### Crystals of two elements: mean nearest-neighbour distance and formation energy

For 8 crystals of two elements, mean nearest-neighbour distance and formation energy were calculated with MACE-MPA-0 using MACE. The results are tabulated below. Mean atomic masses follow from the chemical formulas and are not results of the calculations.

```
crystal	structure	mean nearest-neighbour distance (Å)	formation energy (eV/atom)	mean atomic mass (u)
AlC	P6_3/mmc	2.033	0.41	19.5
Si7C	Pm	2.172	0.16	26.1
Si2Sn3	R3m	2.584	0.14	82.5
Ge3N4	Fd-3m	1.947	0.02	39.1
Co2B	I4/mcm	2.121	-0.26	42.9
KSb2	C2/m	3.118	-0.27	94.2
NbGe2	Fddd	2.679	-0.38	79.4
Ta3O2	Aem2	2.177	-1.51	115.0
```

The formation energy ranges from -1.51 eV/atom for Ta3O2 to 0.41 eV/atom for AlC. The mean atomic mass and the formation energy largely run against each other: a higher mean atomic mass usually comes with a lower formation energy. One exception is Si2Sn3 compared with Co2B: its mean atomic mass is higher (82.5 u against 42.9 u), but its formation energy is higher (0.14 eV/atom against -0.26 eV/atom).